Calculations with r2SCAN in the unnamed code gave the defect formation energy, outward shift of the neighbours and maximum shift of a host atom of the 11 point defects in crystals that contain zirconium shown below.

| crystal | crystal structure | defect | defect formation energy (eV) | mean outward shift of neighbours (Å) | max. shift of a host atom (Å) |
|---|---|---|---|---|---|
| ZrTaIr2Si2 | Pmn2_1 | Ir-on-Zr antisite, cell of 24 atoms | 2.642 | -0.04 | 0.1 |
| ZrHf3C4 | Pmmm | Hf-on-Zr antisite, cell of 32 atoms | -0.165 | -0.01 | 0.0 |
| Zr4HfO10 | I4/m | Hf-on-Zr antisite, cell of 45 atoms | -0.087 | -0.01 | 0.0 |
| ZrHfO4 | Pmmn | Zr-on-Hf antisite, cell of 48 atoms | 0.099 | 0.01 | 0.0 |
| ZrTa4C5 | R-3m | Zr-on-Ta antisite (site 2 of 2), cell of 40 atoms | -0.583 | 0.05 | 0.1 |
| ZrTi3Si8 | Amm2 | Ti-on-Si antisite (next to 4 Si, 2 Ti and 2 Zr), cell of 36 atoms | 1.270 | 0.05 | 0.1 |
| Zr3Ti4N7 | C2/m | Zr-on-Ti antisite (site 1 of 2), cell of 42 atoms | 0.034 | 0.05 | 0.1 |
| Zr4WC5 | R-3m | C vacancy (site 1 of 3), cell of 29 atoms | 1.154 | 0.10 | 0.1 |
| Zr2NbMoN4 | Pmm2 | Nb vacancy, cell of 31 atoms | 0.919 | 0.12 | 0.2 |
| Zr3NbO8 | Pmm2 | Zr vacancy (site 1 of 2), cell of 23 atoms | 8.754 | 0.25 | 1.1 |
| ZrTiSe4 | Pmmn | Se vacancy (site 1 of 4), cell of 23 atoms | 2.637 | 0.40 | 0.4 |

- Crystals with a larger outward shift of the neighbours tend to have a larger maximum shift of a host atom as well.
- Compare the Zr-on-Hf antisite in ZrHfO4 and the Ir-on-Zr antisite in ZrTaIr2Si2. The outward shift of the neighbours is larger for the Zr-on-Hf antisite in ZrHfO4 (0.01 Å) than for the Ir-on-Zr antisite in ZrTaIr2Si2 (-0.04 Å), while the maximum shift of a host atom is smaller for the Zr-on-Hf antisite in ZrHfO4 (0.0 Å) than for the Ir-on-Zr antisite in ZrTaIr2Si2 (0.1 Å).
- Of all entries, the Se vacancy in ZrTiSe4 has the largest outward shift of the neighbours, at 0.40 Å. The Ir-on-Zr antisite in ZrTaIr2Si2 has the smallest, at -0.04 Å.
- For the 3 entries that contain hafnium, the mean outward shift of the neighbours comes to 0.00 Å. For the rest it is 0.12 Å.

Only neutral defects are considered. The pure elements serve as the reservoir for exchanged atoms.